### Crystals of space group R3 compared by bulk modulus, volume per atom, Young's modulus and Debye temperature

Here you will find 17 crystals of space group R3, each with its bulk modulus, volume per atom, Young's modulus and Debye temperature as calculated in the chgnet package at the CHGNet 0.3.0 level.

| crystal | bulk modulus (GPa) | volume per atom (Å³) | Young's modulus (GPa) | elastic Debye temperature (K) |
|---|---|---|---|---|
| Mg2TaMoO6 | 122 | 11.6 | 132.90 | 425.5 |
| AlFe2BiO6 | 134 | 11.4 | 118.68 | 388.0 |
| BaZrFe2O6 | 110 | 13.0 | 92.89 | 352.9 |
| Ti2CdNiO6 | 129 | 11.2 | 117.94 | 426.8 |
| ScMn2BiO6 | 114 | 12.3 | 99.09 | 352.1 |
| LaScFeBiO6 | 99 | 13.3 | 117.52 | 361.6 |
| VIr3O6 | 183 | 10.9 | 109.43 | 286.3 |
| Hf2AgSbO6 | 89 | 15.2 | 79.22 | 268.1 |
| Fe2RuBiO6 | 97 | 12.2 | 79.14 | 295.5 |
| ScFe2BiO6 | 105 | 12.1 | 106.40 | 365.5 |
| Hf2FeNiO6 | 128 | 11.8 | 124.16 | 353.7 |
| LaScRuBiO6 | 112 | 13.3 | 78.33 | 278.2 |
| Ti2FeRuO6 | 142 | 10.8 | 63.90 | 312.7 |
| Sc2TiBiO6 | 125 | 12.7 | 94.53 | 350.9 |
| WSi3Pb3O12 | 44 | 17.1 | 22.27 | 156.5 |
| HfTiNi2O6 | 138 | 10.9 | 141.76 | 425.0 |
| InFe2BiO6 | 96 | 12.3 | 111.13 | 351.0 |

As a rule, the bulk modulus goes down as the volume per atom goes up, though not in every case. It does not hold for LaScRuBiO6 and Fe2RuBiO6. Here the crystal with the larger volume per atom, LaScRuBiO6 (13.3 Å³ against 12.2 Å³), is also the one whose bulk modulus is higher (112 GPa against 97 GPa). The bulk modulus ranges from 44 GPa for WSi3Pb3O12 up to 183 GPa for VIr3O6.